# Crystals of space group P-6: calculated elastic constant C12, longitudinal speed of sound and elastic constant C33

This entry collects elastic constant C12, longitudinal speed of sound and elastic constant C33 for 8 crystals of space group P-6. The values come from SevenNet-l3i5 calculations carried out in SevenNet.

```
crystal      C12 (GPa)  longitudinal speed of sound (km/s)  C33 (GPa)
ZrNbN2          243.79                                7.50     514.60
HfTiO2          160.04                                6.06     456.46
ZrCrN2          247.92                                6.62     423.33
ZrTiO2          169.52                                7.12     381.06
Hf3Co3Si2Ge     130.27                                4.92     251.13
Ta3Co3SiGe2     149.10                                4.68     235.39
Hf3Co3SiGe2     119.02                                4.71     232.61
Ni3Pd3Si2Ge     147.27                                5.17     212.55
```

On the whole, the elastic constant C12 tends to be higher where the longitudinal speed of sound is higher. The tendency does not hold for Hf3Co3Si2Ge and Ta3Co3SiGe2. Although Hf3Co3Si2Ge has a higher longitudinal speed of sound (4.92 km/s, against 4.68 km/s for Ta3Co3SiGe2), its elastic constant C12 of 130.27 GPa is lower than the 149.10 GPa of Ta3Co3SiGe2.

Whether each of these crystals can actually be made is not settled by such calculations. Some are known only on paper.